Here are 9 crystals of two elements. The columns show degree of spin polarisation near the Fermi level and density of states near the Fermi level. These are calculated values. The method is r2SCAN+rVV10, and the program is VASP. The structures came from an earlier relaxation. That relaxation used r2SCAN. The atomic mass column needs no calculation. The formula fixes it.

\begin{tabular}{lrrr}
\hline
crystal & degree of spin polarisation (\%) & mean atomic mass (u) & DOS within 0.2 eV of the Fermi level (states/eV per atom) \\
\hline
CoNi2 (CdI2 type) & 72.81 & 58.8 & 1.010 \\
MnIr (Cmmm) & 3.00 & 123.6 & 0.917 \\
Co7Ir3 (P3m1) & 37.52 & 98.9 & 0.861 \\
CoRu7 (P-6m2) & 4.82 & 95.8 & 0.840 \\
Co2As (P4/nmm) & 45.44 & 64.3 & 0.639 \\
VAg3 (Cu3Au type) & 24.79 & 93.6 & 0.501 \\
VO2 (rutile) & 100.00 & 27.6 & 0.456 \\
VO2 (P4\_2/mnm) & 100.00 & 27.6 & 0.456 \\
CoCu3 (Cu3Au type) & 40.85 & 62.4 & 0.423 \\
\hline
\end{tabular}

The degree of spin polarisation near the Fermi level tends to go against the mean atomic mass. Crystals whose mean atomic mass is higher mostly have a degree of spin polarisation near the Fermi level that is lower. An exception is Co7Ir3 compared with CoRu7. Its mean atomic mass is higher: 98.9 u versus 95.8 u. Its degree of spin polarisation near the Fermi level is higher: 37.52 % versus 4.82 %.